# Calculated minimum direct gap, effective hole mass and effective electron mass of crystals that contain selenium

Calculated values of minimum direct gap, effective hole mass and effective electron mass follow for 9 crystals that contain selenium. Method: PBEsol+D3(BJ). Program: SIESTA 5.4.2. Crystal structures were relaxed with r2SCAN+D3(BJ) before these calculations. Unlike the other columns, mean atomic mass follows from the formula alone.

| crystal | structure | minimum direct gap (eV) | hole mass (mₑ) | electron mass (mₑ) | mean atomic mass (u) |
|---|---|---|---|---|---|
| In4Se3S | Pm | 0.44 | 0.15 | 0.09 | 91 |
| GaInSe2 | P-6m2 | 0.54 | 0.19 | 0.09 | 86 |
| Ga7InSe7S | P3m1 | 0.87 | 0.27 | 0.12 | 74 |
| GaIn3Se2S2 | R3m | 0.51 | 0.26 | 0.13 | 80 |
| Ga4TeSe2S | P3m1 | 0.47 | 0.26 | 0.13 | 75 |
| Ga4SeS3 | Cm | 1.37 | 0.37 | 0.17 | 57 |
| Hg3AsSe3SI | P6_3mc | 1.46 | 1.28 | 0.21 | 119 |
| AlSe | C2/m | 2.10 | 0.44 | 0.43 | 53 |
| Al4TeSe2S | P3m1 | 1.35 | 0.31 | 0.47 | 53 |

Hg3AsSe3SI has the largest effective hole mass in the table, at 1.28 mₑ, and In4Se3S the smallest, at 0.15 mₑ. The effective hole mass and the minimum direct gap broadly rise together in this table. One exception: Ga4TeSe2S has a larger effective hole mass than GaInSe2, 0.26 mₑ against 0.19 mₑ, but a smaller minimum direct gap, 0.47 eV against 0.54 eV. Mean effective hole mass: 0.22 mₑ for the 4 crystals that contain indium, 0.53 mₑ for the rest.